Table: densities of states near the Fermi level of crystals of three elements

This table covers 14 crystals of three elements. It shows densities of states near the Fermi level. These were computed with r2SCAN+rVV10, using VASP. Geometry: relaxed with LDA before the calculations shown here. Unlike the other columns, the mean atomic mass is not computed. The formula gives it.

```
crystal	structure	mean atomic mass (u)	DOS within 0.2 eV of the Fermi level (states/eV per atom)
ZrMoN2	P-3m1	53.80	0.279
Ti2FeS4	C2/m	39.97	0.480
Pd2GeSn	Pmn2_1	101.05	0.218
Cu5AgSn2	Pm	82.88	0.252
CoNiSi2	Pmn2_1	43.45	0.301
Cu2AsBr	R3m	70.48	0.308
NaMoC3	cubic perovskite	30.99	0.643
Mg4P2Se	P4/mmm	34.02	0.404
CoNiSi4	R-3m	38.33	0.162
Ti2MnCr	Heusler	50.67	1.605
SmGa2Pd2	I4/mmm	100.53	1.228
MnFe2Ni3	P4/mmm	57.12	0.561
FeHSe2	Pnnm	53.70	0.146
Hf2Nb3N5	P-6m2	70.57	0.333
```

The density of states near the Fermi level ranges from 0.146 states/eV per atom for FeHSe2 to 1.605 states/eV per atom for Ti2MnCr. There is no clear link between density of states near the Fermi level and mean atomic mass in these data.